Computed Young's modulus, elastic constant C13 and bulk modulus in a set of crystals of space group P3m1 that contain nitrogen

This table holds calculated Young's modulus, elastic constant C13 and bulk modulus for 19 crystals of space group P3m1 that contain nitrogen. The method was PET-OMat-S, and the program UPET 0.3.1.

\begin{tabular}{lrrr}
\hline
crystal & Young's modulus (GPa) & C13 (GPa) & bulk modulus (GPa) \\
\hline
ScIn4SbAs5N & 26.42 & 34 & 45.9 \\
VPbAsN & 27.50 & 39 & 78.7 \\
InBSbN & 103.65 & 29 & 80.7 \\
In4B4As3PN4 & 169.31 & 40 & 110.4 \\
CoSnN2 & 84.83 & 79 & 113.5 \\
ScIn2N3 & 138.05 & 87 & 126.0 \\
ScAlN2 & 163.42 & 123 & 156.4 \\
YScAlN3 & 266.62 & 83 & 185.6 \\
TiCrN & 229.38 & 107 & 193.2 \\
Ta3NbC2N2 & 111.58 & 202 & 222.3 \\
TiMoN & 267.82 & 148 & 223.6 \\
TiWN & 288.71 & 169 & 237.4 \\
TiTa3N2 & 239.59 & 172 & 237.7 \\
ZrHfAlN3 & 355.11 & 124 & 241.1 \\
Ta2W3MoN6 & 149.18 & 253 & 263.7 \\
W3MoN4 & 214.52 & 197 & 288.5 \\
NbCrW2N4 & 439.55 & 159 & 305.1 \\
NbMo2CN2 & 476.96 & 183 & 329.6 \\
V4WCN4 & 540.30 & 163 & 335.1 \\
\hline
\end{tabular}

Among these crystals the Young's modulus is highest for V4WCN4 (540.30 GPa) and lowest for ScIn4SbAs5N (26.42 GPa). In general, the Young's modulus is higher where the bulk modulus is higher. An exception is found in Ta2W3MoN6 and YScAlN3: the bulk modulus of Ta2W3MoN6 is higher (263.7 GPa against 185.6 GPa), but its Young's modulus of 149.18 GPa is lower than the 266.62 GPa of YScAlN3. A further exception concerns Ta3NbC2N2 and In4B4As3PN4. Ta3NbC2N2 has the higher bulk modulus of the two (222.3 GPa against 110.4 GPa), yet its Young's modulus is lower than that of In4B4As3PN4 (111.58 GPa against 169.31 GPa). Along TiCrN 229.38 GPa, TiMoN 267.82 GPa, TiWN 288.71 GPa, where a single element moves down its group, the Young's modulus increases from each member to the next.